For 9 crystals that contain germanium I calculated the density, maximum zone-centre phonon frequency without LO shift and formation energy with SevenNet-l3i5+D3(BJ), running the calculations in SevenNet. The table lists the results.

```
crystal	density (g/cm³)	max. phonon at Γ, no LO shift (cm⁻¹)	formation energy (eV/atom)
Ti2NiPtGe2 (P-4m2)	8.6	290.6	-0.809
HfGeO4 (P-4m2)	8.2	740.0	-2.424
BaHfGe2O7 (Imma)	7.3	828.3	-2.350
Zn2GeSnO6 (R3)	6.5	679.1	-1.581
SiGeSn2O8 (I-4m2)	5.7	954.0	-1.877
Ge3Sn3N8 (Pm)	5.6	836.2	0.035
SiGeO4 (Cmmm)	5.3	873.1	-2.214
Ti2SiGeO8 (I-4m2)	4.4	955.9	-2.542
GeO2 (P3_121)	4.2	879.5	-1.652
```

I see a tendency for crystals with a higher maximum zone-centre phonon frequency without LO shift to have a lower density, with some exceptions. SiGeSn2O8 has a higher maximum zone-centre phonon frequency without LO shift than SiGeO4 (954.0 cm⁻¹ against 873.1 cm⁻¹), yet its density is higher (5.7 g/cm³ against 5.3 g/cm³). Of all the crystals here, Ti2NiPtGe2 has the highest density (8.6 g/cm³) and GeO2 the lowest density (4.2 g/cm³).